The table below lists band gap, Young's modulus and elastic constant C13 for 15 crystals that contain indium, all calculated at the LDA level with CP2K.

| crystal | band gap (eV) | Young's modulus (GPa) | C13 (GPa) |
|---|---|---|---|
| In2GeTe4 (R-3m) | 0.000 | 41 | 26.16 |
| InTlTe3 (R3m) | 0.000 | 31 | 39.54 |
| In2TeSe (P6_3mc) | 0.000 | 34 | 13.40 |
| InN (wurtzite) | 0.000 | 150 | 94.56 |
| NaInI4 (P3m1) | 0.000 | 13 | 21.65 |
| InGeTe3 (P-31m) | 0.177 | 40 | 13.62 |
| NaInBr4 (P3m1) | 0.185 | 27 | 28.07 |
| InSe (R3m) | 0.199 | 40 | 15.06 |
| GaInS3 (R3c) | 0.262 | 69 | 53.02 |
| InSe (P6_3/mmc) | 0.279 | 37 | 13.10 |
| GaInS3 (R32) | 0.297 | 80 | 57.69 |
| GaIn2AsP2 (I-4m2) | 0.335 | 93 | 55.41 |
| Al2InAs3 (I-4m2) | 1.078 | 94 | 52.57 |
| Ga3InS4 (P3m1) | 1.187 | 55 | 12.87 |
| Al2InP3 (I-4m2) | 1.444 | 110 | 63.30 |

As a rule, a higher Young's modulus goes along with a higher elastic constant C13 in this table. Against this trend, Ga3InS4 has a higher Young's modulus than NaInBr4 (55 GPa and 27 GPa), but its elastic constant C13 of 12.87 GPa is lower than the 28.07 GPa of NaInBr4.

For the rest of the table the mean elastic constant C13 is 43.20 GPa, whereas the 3 crystals that contain selenium average 13.85 GPa. At 94.56 GPa, the elastic constant C13 of InN is the highest in the set, while Ga3InS4 comes lowest with 12.87 GPa.